Using GPAW and the PBE method, we computed the volume per atom and band gap for 10 crystals that contain sulfur, and the table gathers them in one place.

<table>
<tr><th>crystal</th><th>volume per atom (Å³)</th><th>band gap (eV)</th></tr>
<tr><td>CdHg2Te2S (P3m1)</td><td>32.969</td><td>0.00</td></tr>
<tr><td>Cs3RbGa4S8 (C2)</td><td>32.489</td><td>2.96</td></tr>
<tr><td>Ba3SrS4 (Pm-3m)</td><td>32.192</td><td>2.24</td></tr>
<tr><td>Zn4Te2SeS (P3m1)</td><td>25.483</td><td>0.37</td></tr>
<tr><td>Ba2ZrHfS6 (P4/mmm)</td><td>25.434</td><td>0.59</td></tr>
<tr><td>In6Te2C3S (Cm)</td><td>24.375</td><td>0.00</td></tr>
<tr><td>LaAgSO (P3m1)</td><td>22.446</td><td>0.15</td></tr>
<tr><td>NbCu3S4 (P-43m)</td><td>21.391</td><td>1.65</td></tr>
<tr><td>ZrHfS4 (P2_1/m)</td><td>20.414</td><td>1.09</td></tr>
<tr><td>NaLi2AgS2 (P-4m2)</td><td>18.938</td><td>1.59</td></tr>
</table>

On average, the band gap is 0.12 eV for the 3 crystals that contain tellurium and 1.47 eV for the remaining ones. Among these crystals, no consistent link between the band gap and the volume per atom stands out. As a rule, PBE overestimates volumes slightly, which makes the calculated densities slightly too low.